## Computed values for crystals of space group R3 that contain oxygen: minimum direct gaps

I calculated the minimum direct gaps of 12 crystals of space group R3 that contain oxygen with HSE06@PBE, using GPAW 26.7.0, and put the results in the table below. All geometries had been relaxed with PBEsol before I ran these calculations. The mean atomic mass in the table is taken from the formula and is not a calculation result.

| crystal | mean atomic mass (u) | minimum direct gap (eV) |
|---|---|---|
| In3SbO6 | 56.2 | 2.60 |
| MgZn5O6 | 37.3 | 2.98 |
| Al2GeSnO6 | 34.1 | 3.05 |
| GaInO3 | 46.5 | 3.41 |
| Nb2SnO6 | 44.5 | 3.69 |
| Cd2SiGeO6 | 42.2 | 3.76 |
| Li7BiO6 | 25.3 | 3.84 |
| Al2Ga5BiO12 | 40.2 | 3.88 |
| Ga3InO6 | 42.0 | 3.92 |
| ZrZn2GeO6 | 39.1 | 5.08 |
| MgHf2ZnO6 | 54.3 | 6.41 |
| Y3AlO6 | 39.0 | 6.48 |

The minimum direct gap tells you little about the mean atomic mass in this table. I don't see a consistent pattern. Y3AlO6 has the largest minimum direct gap in the table at 6.48 eV, and In3SbO6 has the smallest minimum direct gap at 2.60 eV. I find almost equal minimum direct gap values for Li7BiO6 and Al2Ga5BiO12, 3.84 eV and 3.88 eV, but a clear gap in the mean atomic mass, 25.3 u against 40.2 u.